### Density, formation energy and volume per atom in a set of crystals of space group I-4m2 that contain tellurium

For 8 crystals of space group I-4m2 that contain tellurium we calculated the density, formation energy and volume per atom with LDA, using VASP, and the results are collected in the following table. Unlike the other columns, the mean atomic mass is not calculated here but taken from the formula. Whether all of these crystals can be made is not something these calculations can answer, and some of them have so far only been described on paper.

```
crystal,density (g/cm³),formation energy (eV/atom),volume per atom (Å³),mean atomic mass (u)
PbBi2Te4,7.8,-0.1295,34.5,162.22
SnPbTeSe,7.6,-0.3616,29.2,133.12
InGeSbTe4,6.6,-0.0532,29.5,117.09
GaGeSbTe4,6.6,-0.0173,27.9,110.64
GeSb2Te2Se2,6.4,-0.0567,27.0,104.18
Cd3Te2Se,6.0,-0.4064,31.1,111.90
Zn4CdTe5,6.0,-0.3779,28.2,101.19
Zn3Te2Se,5.8,-0.4627,25.2,88.39
```

Crystals with a higher density mostly have a higher mean atomic mass as well. Not every pair fits. GeSb2Te2Se2 has a density of 6.4 g/cm³ and Cd3Te2Se one of 6.0 g/cm³, so the density of GeSb2Te2Se2 is higher, but the mean atomic mass of GeSb2Te2Se2 is lower: 104.18 u, compared with 111.90 u for Cd3Te2Se. The comparison between Cd3Te2Se and GeSb2Te2Se2 is settled by volume. With 31.1 Å³ per atom against 27.0 Å³, the atoms of Cd3Te2Se are spread out enough that, despite their greater mass, its density ends up lower, since density is the mean atomic mass divided by the volume per atom. PbBi2Te4 has the highest density here, 7.8 g/cm³, while Zn3Te2Se has the lowest density, 5.8 g/cm³.